**Crystals of space group P-6 that contain selenium: mean nearest-neighbour distance, lattice parameter c and band gap**

The table lists the mean nearest-neighbour distance, lattice parameter c and band gap of 6 crystals of space group P-6 that contain selenium, calculated with PBEsol in VASP. These results say nothing about whether every crystal listed can be made. Some of them exist only on paper.

| crystal | mean nearest-neighbour distance (Å) | c (Å) | band gap (eV) |
|---|---|---|---|
| Ba2CuSe3 | 2.5886 | 4.882 | 0.000 |
| KY3TeSeS3 | 2.6514 | 4.282 | 1.057 |
| NaY3TeSeS3 | 2.6183 | 4.266 | 1.336 |
| LiY3TeSeS3 | 2.5076 | 4.260 | 1.565 |
| Y3CuTeSeS3 | 2.4539 | 4.290 | 1.601 |
| Y3AgTeSeS3 | 2.5475 | 4.313 | 1.613 |

At 1.613 eV, the band gap of Y3AgTeSeS3 is the largest in the table. At 0.000 eV, that of Ba2CuSe3 is the smallest. Crystals with a larger mean nearest-neighbour distance mostly have a smaller band gap. Against this tendency, KY3TeSeS3 has a larger mean nearest-neighbour distance than Ba2CuSe3 (2.6514 Å against 2.5886 Å) and yet a larger band gap (1.057 eV against 0.000 eV).